Here we look at 10 sheets that contain chlorine. Their minimum direct gap and electron affinity were calculated with HSE06, using VASP, and are given in the table. All crystal structures come from an earlier relaxation with PBE.

| crystal | minimum direct gap (eV) | electron affinity (eV) |
|---|---|---|
| CaCdCl4 | 5.6 | 3.5 |
| AuCl | 3.4 | 3.1 |
| LiScCl4 | 4.7 | 4.2 |
| CdHgCl4 | 4.0 | 4.7 |
| YCl3 | 6.6 | 2.8 |
| LiInCl4 | 4.9 | 4.2 |
| ScCl3 | 5.5 | 3.7 |
| LiAlCl4 | 6.1 | 2.6 |
| AgPb4ClO4 | 3.9 | 2.5 |
| CdCl2 | 5.3 | 3.7 |

We looked for a link between the electron affinity and the minimum direct gap, but in this table there is no clear one. The largest electron affinity we found belongs to CdHgCl4, at 4.7 eV. The smallest belongs to AgPb4ClO4, at 2.5 eV.